The table below lists the longitudinal speed of sound, shear modulus and mean nearest-neighbour distance of 10 crystals of space group P-43m, all calculated with MACE-MPA-0+D3(BJ) in MACE.

| crystal | longitudinal speed of sound (km/s) | shear modulus (GPa) | mean nearest-neighbour distance (Å) |
|---|---|---|---|
| Si3GeC4 | 10.137 | 148 | 1.9015 |
| SiGe3C4 | 7.980 | 117 | 1.9412 |
| Hf3TiO8 | 5.530 | 38 | 2.0014 |
| Hf3SnO8 | 5.460 | 46 | 2.0703 |
| Ti4Co4SbAs3 | 6.534 | 82 | 2.4333 |
| Zr3TiNi4Ge4 | 5.946 | 76 | 2.4744 |
| Ti4Co4Sb3As | 6.348 | 83 | 2.4773 |
| NbAu3Se4 | 2.370 | 11 | 2.5605 |
| In4Sb3P | 3.606 | 17 | 2.6780 |
| La4Pt4Bi3Sb | 3.580 | 34 | 2.9348 |

On the whole, a higher longitudinal speed of sound goes with a smaller mean nearest-neighbour distance in this table. Compared with Hf3SnO8, Ti4Co4Sb3As has the higher longitudinal speed of sound (6.348 km/s against 5.460 km/s). Even so, its mean nearest-neighbour distance is larger: 2.4773 Å against 2.0703 Å. Among these crystals, the largest mean nearest-neighbour distance belongs to La4Pt4Bi3Sb (2.9348 Å) and the smallest mean nearest-neighbour distance to Si3GeC4 (1.9015 Å).